Computed values of minimum optical phonon frequency, Young's modulus and formation energy for crystals of space group Imm2

Values of minimum optical phonon frequency, Young's modulus and formation energy are given for 11 crystals of space group Imm2. All were obtained from SevenNet-0 calculations performed with SevenNet.

```
crystal     min. optical phonon at Γ (cm⁻¹)  Young's modulus (GPa)  formation energy (eV/atom)
Sr2Ca2As2O                               34                     50                     -1.6648
ZrTiNbN3                                 66                    250                     -1.4762
Nb2AsP                                   73                    153                     -0.7844
AlGa3InN5                                98                    209                     -0.5525
Cd2PbTe2Se                               28                     18                     -0.4709
AlGa2P2N                                 93                     90                     -0.4104
AlGa4As5                                 61                     72                     -0.3809
GaIn4As5                                 45                     49                     -0.2457
AlGaAuSb3                                30                     24                     -0.0930
Si3Ge5Sn2                                46                     45                      0.0273
Si4Ge5Pb                                 29                     38                      0.1034
```

AlGa3InN5 has the highest minimum optical phonon frequency in the table, 98 cm⁻¹. The lowest value, 28 cm⁻¹, belongs to Cd2PbTe2Se. Where the minimum optical phonon frequency is higher, the Young's modulus is mostly higher too. AlGa2P2N departs from this tendency: its minimum optical phonon frequency is higher than that of ZrTiNbN3 (93 cm⁻¹ against 66 cm⁻¹), yet its Young's modulus is lower (90 GPa against 250 GPa). For the 3 crystals that contain nitrogen, the minimum optical phonon frequency averages 86 cm⁻¹. The remaining crystals average 43 cm⁻¹.